Comparing films with (010) faces that contain strontium by work function, density of states near the Fermi level and mean nearest-neighbour distance

Here we look at 8 films with (010) faces that contain strontium. For each one, the table gives the work function, density of states near the Fermi level and mean nearest-neighbour distance as calculated with PBEsol using Quantum ESPRESSO 7.5.

```
crystal          crystal structure                     film  work function (eV)  DOS within 0.2 eV of the Fermi level (states/eV per atom)  mean nearest-neighbour distance (Å)
BaSr(010)                        –  13 Å, Ba at the surface                 2.6                                                        1.2                                4.080
BaSr2La(010)                     –  13 Å, La at the surface                 2.7                                                        1.6                                3.867
BaSr2Ca(010)                     –  13 Å, Ca at the surface                 2.6                                                        1.2                                3.929
SrCaNi4As4(010)               C2/m                    8.2 Å                 4.0                                                        0.6                                2.425
KBaSr2(010)                      –   13 Å, K at the surface                 2.4                                                        1.2                                4.077
SrScSi2Sn2(010)               Amm2                    6.4 Å                 3.6                                                        0.6                                2.830
Sr2CuO3(010)                  Immm                    5.9 Å                 3.4                                                        0.3                                2.098
SrFeCuO3(010)                 Amm2                    7.9 Å                 3.6                                                        0.4                                1.961
```

Next, compare work function and mean nearest-neighbour distance. In this table, a larger work function usually goes along with a smaller mean nearest-neighbour distance. Not every pair follows it. Compare SrCaNi4As4(010) and SrFeCuO3(010): the work function of SrCaNi4As4(010) is 4.0 eV, that of SrFeCuO3(010) is 3.6 eV, but for the mean nearest-neighbour distance we find 2.425 Å for SrCaNi4As4(010) and 1.961 Å for SrFeCuO3(010), so the mean nearest-neighbour distance of SrCaNi4As4(010) is larger. Among these crystals, BaSr(010) has the largest mean nearest-neighbour distance (4.080 Å). The smallest value, 1.961 Å, is found for SrFeCuO3(010).